# The mean nearest-neighbour distance and minimum direct gap of films with (11-20) faces from calculation

The following table gives 19 films with (11-20) faces together with their mean nearest-neighbour distance and minimum direct gap, as obtained from PBE calculations run in GPAW.

| crystal | crystal structure | film | mean nearest-neighbour distance (Å) | minimum direct gap (eV) |
|---|---|---|---|---|
| Al2CuAgO4(11-20) | P-6m2 | 4.4 Å | 1.853 | 0.97 |
| AlAgO2(11-20) | R-3m | 7.3 Å | 1.912 | 1.39 |
| Al2TeC(11-20) | R3m | 7.3 Å | 2.101 | 0.91 |
| Rb2PtC2(11-20) | P-3m1 | 8.2 Å | 2.104 | 0.59 |
| Si6SnC(11-20) | R3m | 3.8 Å | 2.135 | 0.55 |
| Sc2SeC(11-20) | R-3m | 3.5 Å | 2.219 | 1.65 |
| Al2InP3(11-20) | P3m1 | 6.0 Å | 2.388 | 0.67 |
| ZnSnAsP(11-20) | R3m | 4.1 Å | 2.439 | 1.35 |
| Li4SeS(11-20) | R-3m | 10.4 Å | 2.460 | 3.15 |
| GaAlAs2(11-20) | P3m1 | 10.1 Å | 2.465 | 1.45 |
| Li3As(11-20) | P6/mmm | 11.3 Å | 2.467 | 1.01 |
| Al2Ga3As5(11-20) | R3m | 6.1 Å | 2.477 | 0.56 |
| ZnHgSe2(11-20) | R3m | 8.5 Å | 2.496 | 1.07 |
| GaInAs2(11-20) | R3m | 6.3 Å | 2.533 | 0.76 |
| Ga3Sb2As(11-20) | P3m1 | 4.3 Å | 2.548 | 1.40 |
| GaIn2SbAs2(11-20) | P3m1 | 8.8 Å | 2.604 | 0.78 |
| Cs2GaAgCl6(11-20) | P-3m1 | 14.8 Å | 2.637 | 2.25 |
| Cd2TeSe(11-20) | P3m1 | 11.3 Å | 2.687 | 1.24 |
| InAuTe2(11-20) | R3m | 6.9 Å | 2.737 | 0.53 |

The mean nearest-neighbour distance and the minimum direct gap seem to vary independently in this set of crystals, with no clear pattern linking them. The mean minimum direct gap is 1.78 eV for the 4 crystals that contain selenium and 1.01 eV for all other crystals in the table. The mean nearest-neighbour distance of Li4SeS(11-20), 2.460 Å, is close to the 2.467 Å of Li3As(11-20), but the two crystals are clearly apart in minimum direct gap, with 3.15 eV and 1.01 eV.